The table below lists the effective hole mass and minimum direct gap of 6 crystals that contain selenium, calculated with PBE+D3(BJ) in SIESTA. The crystal structures were relaxed with r2SCAN+D3(BJ) before these calculations.

```json
[
  {"crystal": "In4Se3S (Cm)", "hole mass (mₑ)": 0.188, "minimum direct gap (eV)": 0.558},
  {"crystal": "In8Se5S3 (Cm)", "hole mass (mₑ)": 0.211, "minimum direct gap (eV)": 0.642},
  {"crystal": "Ga2In2Se3S (P3m1)", "hole mass (mₑ)": 0.365, "minimum direct gap (eV)": 0.679},
  {"crystal": "Ga8Se5S3 (Cm)", "hole mass (mₑ)": 0.352, "minimum direct gap (eV)": 1.317},
  {"crystal": "Al3Ga5Se8 (P3m1)", "hole mass (mₑ)": 0.370, "minimum direct gap (eV)": 1.383},
  {"crystal": "Al8Se5S3 (Cm)", "hole mass (mₑ)": 0.561, "minimum direct gap (eV)": 1.419}
]
```

On the whole, the minimum direct gap follows the effective hole mass, with a larger effective hole mass usually accompanied by a larger minimum direct gap. This does not hold for Ga2In2Se3S and Ga8Se5S3. The effective hole mass of Ga2In2Se3S is larger (0.365 mₑ against 0.352 mₑ), while its minimum direct gap is smaller (0.679 eV against 1.317 eV). A close match in effective hole mass does not mean a close match in minimum direct gap: Ga2In2Se3S and Al3Ga5Se8 have 0.365 mₑ and 0.370 mₑ, but 0.679 eV and 1.383 eV.